## Calculated maximum atomic spin moment and maximum gap near the Fermi level of point defects in crystals that contain iodine

Here we report calculated maximum atomic spin moment and maximum gap near the Fermi level for 9 point defects in crystals that contain iodine. All values come from HSE06@PBE calculations run in GPAW. Before the calculations reported here, each structure was relaxed with PBEsol.

```
crystal,crystal structure,defect,max. spin moment of an atom (μB),max. gap near the Fermi level (eV)
NaI,rock salt,"I vacancy, cell of 31 atoms",0.011,3.21
RbPb2I5,I4/mcm,5% Se,0.320,1.65
CsI3,Pnma,"Se-doped, cell of 32 atoms",0.147,1.29
CdI2,–,"14.3% Al, sheet",0.259,2.27
RbCdH2I3O,Cc,"N-doped, cell of 32 atoms",0.278,3.00
KI,Immm,"6.25% Te, −2.25% biaxial strain in the (110) plane",0.335,2.85
Ca2IN,R-3m,"Ca vacancy, cell of 27 atoms",0.181,2.45
KNaI2,R-3m,"Te-doped, cell of 28 atoms",0.323,2.71
Na3LiI4,P-43m,"Cd-doped, cell of 32 atoms",0.192,3.00
```

The maximum atomic spin moment and the maximum gap near the Fermi level vary largely independently of each other across the table. At the top end of the maximum atomic spin moment values sits KI with 6.25% Te with 0.335 μB. At the bottom end is the I vacancy in NaI with 0.011 μB. Although their maximum atomic spin moment is nearly identical, 0.320 μB for RbPb2I5 with 5% Se and 0.323 μB for Te-doped KNaI2, the two differ clearly in maximum gap near the Fermi level, with 1.65 eV and 2.71 eV.